# Films that contain indium: ionisation energy, mean nearest-neighbour distance and surface energy

Below are ionisation energy, mean nearest-neighbour distance and surface energy of 8 films that contain indium. All values were calculated with PBE using VASP 6.6.1.

| crystal | crystal structure | film | ionisation energy (eV) | mean nearest-neighbour distance (Å) | surface energy (J/m²) |
|---|---|---|---|---|---|
| Al2InP3(11-20) | P3m1 | 6.0 Å | 5.51 | 2.385 | 0.8 |
| In3AsP2(010) | Imm2 | 12.8 Å | 5.04 | 2.580 | 0.6 |
| GaInN2(100) | Pmn2_1 | 5.1 Å | 5.28 | 1.958 | 1.4 |
| AlInBi2(11-20) | R-3m | 4.3 Å | 4.31 | 2.834 | 0.3 |
| InCuTe2(110) | I-42d | 6.7 Å | 4.84 | 2.611 | 0.3 |
| In2AsN(11-20) | P3m1 | 7.9 Å | 4.93 | 2.263 | 0.2 |
| GaInO3(0001) | R-3 | 14.3 Å | 6.10 | 2.011 | 1.0 |
| Ga2InN3(010) | Cm | 5.0 Å | 5.09 | 1.937 | 1.5 |

Of all entries, GaInO3(0001) reaches the highest ionisation energy (6.10 eV), while AlInBi2(11-20) has the lowest (4.31 eV). As a rule, the entries with higher ionisation energies also show higher surface energies. The trend breaks for Al2InP3(11-20) and Ga2InN3(010). Although the ionisation energy of Al2InP3(11-20) is higher, at 5.51 eV against 5.09 eV, its surface energy of 0.8 J/m² is lower than the 1.5 J/m² of Ga2InN3(010).